The following values of maximum gap near the Fermi level and outward shift of the neighbours for 12 sulfur vacancies are calculated, not measured. The calculations used PBEsol as implemented in VASP.

```
crystal         crystal structure                                                                 defect  max. gap near the Fermi level (eV)  mean outward shift of neighbours (Å)
PtSn3SeS7                     R3m                              S vacancy (site 3 of 3), cell of 23 atoms                                0.27                                  0.06
Pb2SeS                       R-3m  S vacancy, +1.5% biaxial strain in the (0001) plane, cell of 27 atoms                                0.31                                 -0.01
SnS2                        Fd-3m                                            S vacancy, cell of 23 atoms                                0.38                                  0.08
Sb2TeSeS                        –                                     S vacancy, sheet, cell of 34 atoms                                0.46                                 -0.04
Zn2TeS                        R3m                                            S vacancy, cell of 27 atoms                                0.85                                  0.06
MgZn3HgS5                     R3m                             S vacancy (next to 4 Zn), cell of 29 atoms                                1.13                                 -0.20
Mg3Zn3CdHg5S12               P31m                              S vacancy (site 4 of 6), cell of 23 atoms                                1.15                                 -0.35
NbCu3S4                     P-43m                                            S vacancy, cell of 31 atoms                                1.15                                  0.00
Zn3Cd2S5                      R3m                              S vacancy (site 2 of 5), cell of 29 atoms                                1.35                                 -0.07
MgZn3S4                      P3m1                              S vacancy (site 1 of 4), cell of 31 atoms                                1.67                                 -0.21
Mg2Zn3S5                      R3m                              S vacancy (site 2 of 5), cell of 29 atoms                                1.82                                 -0.25
ZnCd3S4                     P-43m                                            S vacancy, cell of 31 atoms                                1.88                                 -0.26
```

The maximum gap near the Fermi level is largest for the S vacancy in ZnCd3S4, at 1.88 eV, and smallest for the S vacancy in PtSn3SeS7, at 0.27 eV. There is a broad tendency for the outward shift of the neighbours to fall as the maximum gap near the Fermi level rises, with some exceptions. The S vacancy in Zn2TeS does not follow this pattern: its maximum gap near the Fermi level is larger than that of the S vacancy in Pb2SeS (0.85 eV against 0.31 eV), yet its outward shift of the neighbours is larger (0.06 Å against -0.01 Å). A similar maximum gap near the Fermi level does not guarantee a similar outward shift of the neighbours: the S vacancy in MgZn3HgS5 and the S vacancy in NbCu3S4 have a maximum gap near the Fermi level of 1.13 eV and 1.15 eV, but an outward shift of the neighbours of -0.20 Å and 0.00 Å.